We calculated the lattice parameter c and minimum direct gap of 11 crystals of space group I-4 that contain selenium with LDA in CP2K. The table reports the results.

| crystal | c (Å) | minimum direct gap (eV) |
|---|---|---|
| MgAg2GeSe4 | 11.42 | 0.336 |
| AlGaCu2Se4 | 10.98 | 0.507 |
| AlGaAg2Se4 | 11.02 | 0.568 |
| ZnIn2Se4 | 11.39 | 0.829 |
| YInAg2Se4 | 12.29 | 0.932 |
| ZrSnSe4 | 10.90 | 1.039 |
| ZnGa2Se4 | 10.79 | 1.381 |
| HgAl2Se4 | 10.71 | 1.539 |
| ZnAlGaSe4 | 10.81 | 1.844 |
| MgAlGaSe4 | 10.68 | 2.135 |
| ZnAl2Se4 | 10.75 | 2.235 |

Among these crystals, YInAg2Se4 reaches the largest lattice parameter c. The crystal with the smallest lattice parameter c is MgAlGaSe4. On the whole, the crystals with the larger minimum direct gap are those with the smaller lattice parameter c.

Compare YInAg2Se4 with AlGaCu2Se4. The minimum direct gap is 0.932 eV for YInAg2Se4 and 0.507 eV for AlGaCu2Se4. The lattice parameter c, however, is 12.29 Å for YInAg2Se4 and 10.98 Å for AlGaCu2Se4, so it is larger for YInAg2Se4. Down the group, the lattice parameter c increases without interruption: ZnAl2Se4 10.75 Å, ZnGa2Se4 10.79 Å, ZnIn2Se4 11.39 Å. Averaged over the 3 crystals that contain silver, the lattice parameter c is 11.58 Å. For the remaining crystals the mean is 10.88 Å.